**The mean nearest-neighbour distance and band gap of crystals of space group Cmc2_1**

This table collects calculated mean nearest-neighbour distance and band gap for 14 crystals of space group Cmc2_1. The calculations were carried out in VASP 6.6.1 with rev-vdW-DF2.

| crystal | mean nearest-neighbour distance (Å) | band gap (eV) |
|---|---|---|
| SbAs | 2.703 | 0.0 |
| GeSnTe4 | 2.815 | 0.0 |
| SnTe | 2.953 | 0.2 |
| HfGeTe4 | 2.758 | 0.2 |
| Sn4Te3S | 2.819 | 0.3 |
| Sn2SbS2I3 | 2.782 | 0.7 |
| Ge4Se3S | 2.525 | 0.8 |
| Sn2SbS2Cl3 | 2.644 | 0.8 |
| AsN | 1.912 | 1.3 |
| ZnGeO2 | 1.910 | 1.3 |
| SnO | 2.162 | 1.3 |
| GePbO2 | 1.996 | 1.6 |
| GeO | 1.956 | 1.8 |
| HCl | 1.317 | 5.6 |

The mean band gap is 0.2 eV for the 4 crystals that contain tellurium and 1.5 eV for all the others. In most cases a larger band gap goes with a smaller mean nearest-neighbour distance. One exception concerns Sn4Te3S and SbAs. The band gap is larger for Sn4Te3S (0.3 eV) than for SbAs (0.0 eV), while the mean nearest-neighbour distance of Sn4Te3S, at 2.819 Å, is larger than that of SbAs, at 2.703 Å.